For 8 crystals that contain selenium, band gap and effective electron mass were calculated with LDA using GPAW 26.7.0. The results are given below. The crystal structures were relaxed with r2SCAN+D3(BJ) beforehand.

\begin{tabular}{lrrr}
\hline
crystal & structure & band gap (eV) & electron mass (mₑ) \\
\hline
In3Se2S & Cm & 0.360 & 0.08 \\
ZrPtSe2S2 & Pm & 0.387 & 0.36 \\
Ga2InSe3 & Cm & 0.421 & 0.08 \\
Ga3InSe4 & P3m1 & 0.478 & 0.09 \\
Ga4TeSe3 & P2/m & 0.523 & 0.11 \\
ZrSeS2 & Pm & 0.688 & 0.69 \\
Ga6Se5S & Cm & 0.848 & 0.12 \\
P8TeSe11 & P1 & 1.480 & 0.92 \\
\hline
\end{tabular}

The mean effective electron mass is 0.10 mₑ among the 4 crystals that contain gallium and 0.51 mₑ among the rest. A larger band gap mostly goes with a larger effective electron mass in this table. The tendency does not hold for Ga3InSe4 compared with ZrPtSe2S2. With band gap values of 0.478 eV and 0.387 eV, their effective electron masses are 0.09 mₑ and 0.36 mₑ, so the effective electron mass of Ga3InSe4 is smaller.